Calculated band gaps, crystals that contain gallium

Runs in SIESTA 5.4.2 with optB88-vdW gave the band gaps of the 20 crystals that contain gallium listed in the table. The calculations started from structures already relaxed with PBE. The column for mean atomic mass came from the chemical formula alone, not from any calculation.

<table>
<tr><th>crystal</th><th>band gap (eV)</th><th>mean atomic mass (u)</th></tr>
<tr><td>GaAlN2 (I-42d)</td><td>2.89</td><td>31.2</td></tr>
<tr><td>ScZnGaO4 (R3m)</td><td>2.36</td><td>34.9</td></tr>
<tr><td>AlGa5N6 (P31m)</td><td>2.16</td><td>38.3</td></tr>
<tr><td>GaN (wurtzite)</td><td>1.74</td><td>41.9</td></tr>
<tr><td>AlGa2P3 (I-4m2)</td><td>1.73</td><td>43.2</td></tr>
<tr><td>Al2GaP3 (Cm)</td><td>1.69</td><td>36.1</td></tr>
<tr><td>AlGa2P3 (C222)</td><td>1.63</td><td>43.2</td></tr>
<tr><td>AlGa5P6 (Pm)</td><td>1.59</td><td>46.8</td></tr>
<tr><td>Al5GaAs6 (P31m)</td><td>1.46</td><td>54.5</td></tr>
<tr><td>AlGaInP3 (P3m1)</td><td>0.91</td><td>50.7</td></tr>
<tr><td>Ga3InP4 (R3m)</td><td>0.87</td><td>56.0</td></tr>
<tr><td>Al5GaSb6 (P31m)</td><td>0.81</td><td>77.9</td></tr>
<tr><td>AlGa2As3 (Imm2)</td><td>0.61</td><td>65.2</td></tr>
<tr><td>Ga2SbAs (R3m)</td><td>0.00</td><td>84.0</td></tr>
<tr><td>GaAu (Pnma)</td><td>0.00</td><td>133.3</td></tr>
<tr><td>GaInAs2 (P3m1)</td><td>0.00</td><td>83.6</td></tr>
<tr><td>GaC6 (P6/mmm)</td><td>0.00</td><td>20.3</td></tr>
<tr><td>GaIr2Pb (P-6m2)</td><td>0.00</td><td>165.3</td></tr>
<tr><td>Ga3InAs4 (R3m)</td><td>0.00</td><td>78.0</td></tr>
<tr><td>Ga3InSb4 (R3m)</td><td>0.00</td><td>101.4</td></tr>
</table>

The mean band gap was 2.26 eV among the 3 crystals that contain nitrogen and 0.80 eV among the rest. Crystals with a larger band gap mostly had a lower mean atomic mass. One case ran the other way: AlGa5P6, with the larger band gap (1.59 eV against 0.00 eV for GaC6), had a mean atomic mass of 46.8 u, higher than the 20.3 u of GaC6.